**Electron affinity, ionisation energy and band gap of films that contain lead**

Tabulated are calculated electron affinity, ionisation energy and band gap (r2SCAN, VASP) for 12 films that contain lead. Geometries come from an earlier relaxation with PBEsol.

| crystal | crystal structure | film | electron affinity (eV) | ionisation energy (eV) | band gap (eV) |
|---|---|---|---|---|---|
| PbSnS2(110) | P4/mmm | 8.7 Å | 3.445 | 3.77 | 0.322 |
| Pb3SeS2(001) | Immm | 19.0 Å | 3.997 | 4.31 | 0.311 |
| Pb5Te3Se2(010) | C2/m | 12.6 Å | 3.401 | 4.59 | 1.190 |
| CdPbSe2(100) | Pmn2_1 | 6.1 Å | 4.099 | 5.06 | 0.963 |
| SnPbSeS(11-20) | P3m1 | 6.2 Å | 4.034 | 4.94 | 0.909 |
| Pb5TeSe4(11-20) | R-3m | 8.7 Å | 3.644 | 4.89 | 1.246 |
| PbF2(010) | Pnma | 3.9 Å | 1.998 | 7.16 | 5.161 |
| PbHCl(11-20) | P6_3/mmc | 5.9 Å | 3.343 | 4.34 | 0.995 |
| Pb3Te2S(100) | I4/mmm | 11.1 Å | 4.309 | 4.53 | 0.223 |
| CsPbI3(010) | Pnma | 9.5 Å | 2.783 | 5.88 | 3.098 |
| Pb2TeS(110) | P4/mmm | 12.6 Å | 3.777 | 4.53 | 0.755 |
| PbCl2(110) | fluorite | 12.2 Å | 3.092 | 6.81 | 3.715 |

- Extremes of band gap: PbF2(010) at 5.161 eV and Pb3Te2S(100) at 0.223 eV.
- Electron affinity and band gap tend to move in opposite directions across the table.
- An exception is CdPbSe2(100): its electron affinity is larger than that of PbSnS2(110) (4.099 eV against 3.445 eV), yet its band gap is larger (0.963 eV against 0.322 eV).
- A mean band gap of 0.504 eV holds for the 5 crystals that contain sulfur, compared with 2.338 eV for the others.